### Electron affinity, ionisation energy and band gap of films with (110) faces

The electron affinity, ionisation energy and band gap of 6 films with (110) faces were calculated with LDA, using SIESTA, and are collected in the table. The calculations used structures previously relaxed with HSE06.

| crystal | crystal structure | film | electron affinity (eV) | ionisation energy (eV) | band gap (eV) |
|---|---|---|---|---|---|
| Cs4TlCl5(110) | I4 | 15.1 Å | 1.004 | 5.0 | 4.010 |
| CdSn4Se5(110) | I4/m | 13.2 Å | 3.995 | 4.5 | 0.477 |
| ScTaO4(110) | P2/c | 11.0 Å | 3.354 | 6.7 | 3.325 |
| GaAlAs2(110) | I-42d | 6.0 Å | 4.982 | 5.3 | 0.351 |
| TaNO(110) | P2_1/c | 3.5 Å | 4.218 | 5.9 | 1.682 |
| HfO2(110) | Pca2_1 | 3.6 Å | 2.450 | 6.6 | 4.138 |

With 4.138 eV, HfO2(110) shows the largest band gap of the crystals listed, whereas GaAlAs2(110) shows the smallest band gap, 0.351 eV. Crystals with a larger band gap tend to have a smaller electron affinity.

TaNO(110) and CdSn4Se5(110) depart from this tendency. TaNO(110) has the larger band gap (1.682 eV against 0.477 eV), yet its electron affinity (4.218 eV) is larger than that of CdSn4Se5(110) (3.995 eV). The mean band gap is 3.048 eV among the 3 crystals that contain oxygen and 1.613 eV among the remainder.